### Crystals that contain scandium: band gap and mean nearest-neighbour distance

The table below lists the band gap and mean nearest-neighbour distance of 9 crystals that contain scandium, all calculated with LDA in VASP 6.6.1. As a rule, LDA gives band gaps smaller than those found in experiment.

| crystal | band gap (eV) | mean nearest-neighbour distance (Å) |
|---|---|---|
| ScNbPb2O6 (Amm2) | 2.5 | 2.0216 |
| Sc2Ge2S5 (P-3m1) | 0.7 | 2.5537 |
| Sc3Al3Ga5BN12 (P31m) | 2.4 | 1.8596 |
| Y2Sc2InN5 (C2/m) | 0.6 | 2.2674 |
| MgSc2S4 (spinel) | 1.3 | 2.4508 |
| Sc2O3 (R-3c) | 4.2 | 2.0432 |
| ScAl2InN4 (Pmmm) | 1.8 | 2.1396 |
| Sc4Al2CuAg (P4/mmm) | 0.0 | 2.8485 |
| La2ScFeSe6 (P4/mmm) | 0.0 | 2.5661 |

A larger mean nearest-neighbour distance mostly goes together with a smaller band gap in this table, although some crystals depart from this. Exceptions exist, and Sc2O3 and Sc3Al3Ga5BN12 provide one. Although Sc2O3 has the larger mean nearest-neighbour distance of the two, 2.0432 Å against 1.8596 Å, its band gap of 4.2 eV is larger than that of Sc3Al3Ga5BN12, 2.4 eV. The mean nearest-neighbour distance of ScNbPb2O6 (2.0216 Å) is close to that of Sc2O3 (2.0432 Å). Their band gap, however, differs clearly, 2.5 eV against 4.2 eV.